Calculated electron affinity, band gap and ionisation energy of films that contain sulfur

The table lists 9 films that contain sulfur with their electron affinity, band gap and ionisation energy. All values come from r2SCAN+D3(BJ) calculations run in VASP 6.6.1. One point on the geometry. The structures come from an earlier relaxation with r2SCAN.

```
crystal	crystal structure	film	electron affinity (eV)	band gap (eV)	ionisation energy (eV)
SnSeS(110)	Imma	10.6 Å	5.2	0.85	6.0
Hg2TeS(11-20)	R3m	8.8 Å	4.4	1.00	5.4
ZnHgSeS(11-20)	R3m	8.1 Å	4.4	1.55	5.9
Cd3Se2S(100)	I-4m2	8.6 Å	4.2	1.83	6.0
CdHgS2(100)	Pca2_1	3.6 Å	4.0	1.72	5.7
Mg3HgSe2S2(11-20)	P3m1	8.3 Å	3.8	2.45	6.3
MgS(10-10)	P6_3mc	6.9 Å	3.5	3.37	6.9
Zn3TeSeS(100)	Imm2	8.1 Å	3.5	2.01	5.5
CaSO4(001)	Cmcm	14.0 Å	1.1	6.38	7.5
```

The band gap and the electron affinity tend to go opposite ways. A larger band gap usually comes with a smaller electron affinity. There can be exceptions. Cd3Se2S(100) and CdHgS2(100) break the pattern. The band gap of Cd3Se2S(100) is larger: 1.83 eV against 1.72 eV. But its electron affinity is larger: 4.2 eV against 4.0 eV. In the table, CaSO4(001) has the largest band gap. That value is 6.38 eV. At the other end sits SnSeS(110), with 0.85 eV.